Table of computed Debye temperature, lattice parameter a, bulk modulus and Poisson's ratio for crystals of space group Pmm2 that contain selenium

This table gives calculated values of the Debye temperature, lattice parameter a, bulk modulus and Poisson's ratio for 13 crystals of space group Pmm2 that contain selenium. The calculations used PET-MAD-S 1.6 and were carried out in UPET.

```
crystal      elastic Debye temperature (K)  a (Å)  bulk modulus (GPa)  Poisson's ratio
MgPbTeSe                            181.98   4.41                  33             0.27
Zn4TeSe3                            263.54   4.08                  56             0.28
BeCdSeS                             310.80   3.77                  68             0.30
Zn3CdTeSe2S                         248.49   4.12                  56             0.30
MgZnTeSe                            233.43   4.23                  46             0.31
Be2Cd4Te5Se                         201.91   4.31                  46             0.31
Mg3CdSeS3                           289.23   4.09                  56             0.35
Cd4TeSe3                            173.05   4.41                  44             0.35
ZnCdHg2SeS3                         191.23   4.11                  57             0.36
Hg4TeSe3                            133.11   4.45                  43             0.37
MgHgTeSe                            147.43   4.48                  42             0.38
Cd2Hg2SeS3                          164.96   4.23                  54             0.39
ScCuSeS                             212.46   4.04                  68             0.41
```

Of all the entries, MgHgTeSe shows the largest lattice parameter a (4.48 Å), while BeCdSeS shows the smallest lattice parameter a (3.77 Å). A higher bulk modulus is, for the most part, accompanied by a smaller lattice parameter a. A counterexample is provided by ZnCdHg2SeS3 and Zn4TeSe3. With a bulk modulus of 57 GPa, ZnCdHg2SeS3 exceeds the 56 GPa of Zn4TeSe3 in this respect, yet its lattice parameter a is larger: 4.11 Å, as opposed to 4.08 Å for Zn4TeSe3. The series Zn4TeSe3 4.08 Å, Cd4TeSe3 4.41 Å, Hg4TeSe3 4.45 Å, in which one element is exchanged for heavier members of its group, shows a lattice parameter a that increases at each step.